For 10 crystals that contain oxygen, we calculated effective hole mass and minimum direct gap with TPSS as implemented in VASP, and the results are collected below. The mean atomic mass simply comes from the formula and is not an output of the calculations.

| crystal | structure | hole mass (mₑ) | minimum direct gap (eV) | mean atomic mass (u) |
|---|---|---|---|---|
| Sc3InO6 | Cm | 2.68 | 3.7 | 35 |
| HfZnO3 | R3c | 2.67 | 3.6 | 58 |
| ScIn3O6 | Cm | 2.37 | 1.9 | 49 |
| YNbO4 | P2_1 | 1.91 | 2.7 | 41 |
| KLaHf2O6 | Amm2 | 1.36 | 3.8 | 63 |
| Sr3Zr2SnO9 | P4/mmm | 1.35 | 3.3 | 47 |
| SnSO3 | P2_1/m | 1.11 | 2.9 | 40 |
| LiInO2 | I4_1/amd | 1.03 | 2.5 | 38 |
| Cu2O | Pn-3m | 0.42 | 0.5 | 48 |
| Zn3CdO4 | I-42m | 0.20 | 0.3 | 47 |

The effective hole mass runs from 0.20 mₑ for Zn3CdO4 up to 2.68 mₑ for Sc3InO6. As a rule, crystals with a larger minimum direct gap here also have a larger effective hole mass, though not every pair follows it. Look at Sr3Zr2SnO9 and ScIn3O6 to see that the rule is not strict: Sr3Zr2SnO9 has a larger minimum direct gap (3.3 eV against 1.9 eV), but a smaller effective hole mass (1.35 mₑ against 2.37 mₑ).